For 7 crystals of space group P3m1, the density and mean nearest-neighbour distance were calculated with GFN1-xTB using tblite, and the results are given below. The mean atomic mass requires no calculation beyond the formula itself.

| crystal | density (g/cm³) | mean atomic mass (u) | mean nearest-neighbour distance (Å) |
|---|---|---|---|
| Ge7Pb | 5.7 | 89 | 2.5260 |
| Ga6As5N | 5.1 | 67 | 2.3779 |
| Al4BiAs3 | 4.5 | 68 | 2.4982 |
| GaIn3P4 | 4.4 | 67 | 2.5194 |
| Si6Ge9Sn | 4.1 | 59 | 2.4714 |
| Al6SbAs5 | 4.1 | 55 | 2.4171 |
| AlB5P3N3 | 3.1 | 18 | 1.7678 |

The largest mean nearest-neighbour distance in the table belongs to Ge7Pb (2.5260 Å), the smallest to AlB5P3N3 (1.7678 Å). Most crystals with a higher mean atomic mass also show a larger mean nearest-neighbour distance, although the pattern is not strict. Compare Ga6As5N and Si6Ge9Sn: the mean atomic mass is 67 u for Ga6As5N and 59 u for Si6Ge9Sn, yet the mean nearest-neighbour distance of Ga6As5N, 2.3779 Å, is smaller than that of Si6Ge9Sn, 2.4714 Å.